The table covers 14 single layers that contain sulfur. Their band gap, electron affinity and ionisation energy were not measured but calculated, using PBE as implemented in GPAW with local orbitals.

| crystal | band gap (eV) | electron affinity (eV) | ionisation energy (eV) |
|---|---|---|---|
| ZrSnSe2S2 | 0.00 | 6.191 | 6.21 |
| Sn3TeSe3S2 | 0.17 | 5.088 | 5.26 |
| Bi2As2TeSe3S2 | 0.39 | 4.858 | 5.25 |
| Zr4Se7S | 0.41 | 5.191 | 5.60 |
| Sc4Te2Se3S | 0.50 | 4.990 | 5.49 |
| Pb4S3O | 1.00 | 2.743 | 3.74 |
| ZrHf3S8 | 1.15 | 5.265 | 6.42 |
| Sb2S3 | 1.29 | 4.187 | 5.47 |
| In6TeSe3S2 | 1.48 | 4.208 | 5.69 |
| Pb4SO3 | 1.53 | 2.457 | 3.98 |
| WMoS4 | 1.65 | 4.155 | 5.81 |
| GeS | 1.78 | 3.341 | 5.12 |
| Ga6TeSe3S2 | 1.96 | 3.592 | 5.55 |
| Al6TeSe3S2 | 1.99 | 3.567 | 5.56 |

A higher ionisation energy tended to go with a larger electron affinity in this table. WMoS4 and Sn3TeSe3S2 did not fit this. The ionisation energy of WMoS4 was higher (5.81 eV against 5.26 eV), but its electron affinity, 4.155 eV, was smaller than the 5.088 eV of Sn3TeSe3S2. Zr4Se7S and Al6TeSe3S2 had nearly the same ionisation energy (5.60 eV and 5.56 eV) but clearly different electron affinities (5.191 eV and 3.567 eV).